Listed below are 8 crystals that contain selenium, each with its minimum direct gap, Poisson's ratio and transverse speed of sound, all calculated with vdW-DF-C09 as implemented in SIESTA 5.4.2.

```
crystal,structure,minimum direct gap (eV),Poisson's ratio,transverse speed of sound (km/s)
Li2Se,antifluorite,3.412,0.1707,2.99
AlGaSe5,I-4,1.711,0.1883,2.25
Ge3Te2Se,P3m1,0.641,0.2321,2.44
AlPSe4,I-4,1.485,0.2625,2.02
Cs2HgSe,Heusler,2.042,0.3098,1.31
K2Se,antifluorite,2.375,0.3108,1.86
Zn2TeSe,P3m1,0.708,0.3413,2.04
CsKCdSe2,P-4m2,1.105,0.3826,1.28
```

Crystals with a higher transverse speed of sound tend, on the whole, to have a lower Poisson's ratio. Zn2TeSe departs from this tendency. Its transverse speed of sound is higher than that of Cs2HgSe (2.04 km/s against 1.31 km/s), yet its Poisson's ratio is higher (0.3413 against 0.3098). The transverse speed of sound is highest for Li2Se, at 2.99 km/s, and lowest for CsKCdSe2, at 1.28 km/s.